For 11 crystals of four elements, we calculate the band gaps with HSE06, running the calculations in the unnamed plane-wave code, and collect the results in the table below. The atomic positions and cell shapes are relaxed beforehand with PBEsol. One column, the mean atomic mass, stands apart: the formula determines it, not the calculations.

| crystal | structure | band gap (eV) | mean atomic mass (u) |
|---|---|---|---|
| LiScCo4Se8 | F-43m | 1.67 | 66 |
| Ba2ZrTiO6 | Fm-3m | 3.92 | 51 |
| TiNb2VS8 | Cm | 0.00 | 45 |
| Al2B4AsP5 | Pmm2 | 0.56 | 27 |
| Sr6CSN2 | P4/mmm | 0.51 | 60 |
| CaLa2MnO6 | R-3 | 4.29 | 47 |
| FeCoTeC | Pmn2_1 | 0.00 | 64 |
| InBSbN | R3m | 0.00 | 65 |
| La2TiCoO6 | Fm-3m | 0.00 | 48 |
| La2TaSbO8 | Cm | 4.86 | 59 |
| K3Ta2NbS9 | P4/mmm | 0.00 | 57 |

Among the crystals, 4 contain oxygen. Their mean band gap is 3.27 eV, against 0.39 eV for all the others. Knowing the band gap of a crystal here tells us little about its mean atomic mass.

Such calculations cannot tell whether all of these crystals can be made. A few of them exist only on paper.